### Calculated band gap and volume per atom of crystals with the rock-salt structure that contain sulfur

We calculated the band gap and volume per atom of 7 crystals with the rock-salt structure that contain sulfur with PBE+D3(BJ), using VASP. The values are collected below. The column for mean atomic mass is taken from the formula of each crystal rather than calculated.

| crystal | band gap (eV) | volume per atom (Å³) | mean atomic mass (u) |
|---|---|---|---|
| PbS | 0.4 | 26.11 | 120 |
| BaS | 2.1 | 32.59 | 85 |
| SnS | 0.7 | 23.87 | 75 |
| ZrS | 0.0 | 17.26 | 62 |
| MnS | 0.0 | 15.82 | 43 |
| CaS | 2.3 | 22.43 | 36 |
| MgS | 2.8 | 17.07 | 28 |

Crystals with a higher mean atomic mass mostly have a larger volume per atom as well. PbS and BaS break the pattern. PbS has the higher mean atomic mass, 120 u to 85 u, but its volume per atom is smaller, 26.11 Å³ to 32.59 Å³. BaS has the largest volume per atom, at 32.59 Å³. MnS has the smallest, at 15.82 Å³.